### Crystals with the rock-salt structure and their calculated density and lattice parameter a

The following table summarises the density and lattice parameter a of 12 crystals with the rock-salt structure, each calculated with AM05 as implemented in Quantum ESPRESSO.

```
crystal,density (g/cm³),a (Å)
MgS,2.67,5.196
MgO,3.55,4.225
ScS,3.75,5.147
MgSe,4.22,5.458
CsF,4.56,6.048
MgTe,4.87,5.918
BaO,6.01,5.533
SbSe,6.47,5.907
SnTe,6.54,6.300
PbTe,8.24,6.462
BiTe,8.51,6.404
BiSe,8.57,6.066
```

In most cases, a higher density goes together with a larger lattice parameter a. A comparison of BaO with CsF runs against this tendency: BaO has a higher density (6.01 g/cm³ against 4.56 g/cm³), and yet its lattice parameter a, 5.533 Å, is smaller than the 6.048 Å of CsF. The comparison of BiSe with PbTe gives a further counterexample. The density is higher for BiSe (8.57 g/cm³) than for PbTe (8.24 g/cm³), while the lattice parameter a is smaller for BiSe (6.066 Å) than for PbTe (6.462 Å).